### Table of density and formation energy for crystals that contain carbon

Calculations with r2SCAN in VASP 6.6.1 gave the density and formation energy shown below for 11 crystals that contain carbon.

| crystal | density (g/cm³) | formation energy (eV/atom) |
|---|---|---|
| Sc2GaC2 (I4/mmm) | 4.4 | −0.5327 |
| Si4SnC5 (I-4m2) | 4.3 | −0.0688 |
| Ge3C2 (Imm2) | 5.9 | 0.4579 |
| Hf7CN6 (R-3m) | 13.7 | −1.8927 |
| Hf2Ti2NbC3N2 (Imm2) | 9.2 | −1.3841 |
| HfNb2MoC4 (C2/m) | 9.4 | −0.6302 |
| Sc5MnAl2C2 (I4/mmm) | 3.4 | −0.6120 |
| Zr3TiC4 (Pm-3m) | 6.2 | −0.9973 |
| VWSi2C4 (P3m1) | 6.3 | −0.0081 |
| SiC3 (C2) | 3.5 | 0.9282 |
| Nb2CN (I4/mmm) | 8.0 | −0.9450 |

Of all entries, Hf7CN6 has the highest density (13.7 g/cm³). The lowest belongs to Sc5MnAl2C2 (3.4 g/cm³). Sorting by density shows a tendency: a higher density is usually paired with a lower formation energy. Ge3C2 departs from the tendency relative to Sc5MnAl2C2: a higher density (5.9 g/cm³ against 3.4 g/cm³) with a higher formation energy (0.4579 eV/atom against −0.6120 eV/atom). Likewise, HfNb2MoC4 and Zr3TiC4 do not follow the tendency: although the density of HfNb2MoC4 (9.4 g/cm³) is higher than that of Zr3TiC4 (6.2 g/cm³), the formation energy of HfNb2MoC4 (−0.6302 eV/atom) is higher than that of Zr3TiC4 (−0.9973 eV/atom). For the 3 crystals that contain hafnium, the mean density is 10.8 g/cm³, compared with 5.2 g/cm³ for the others.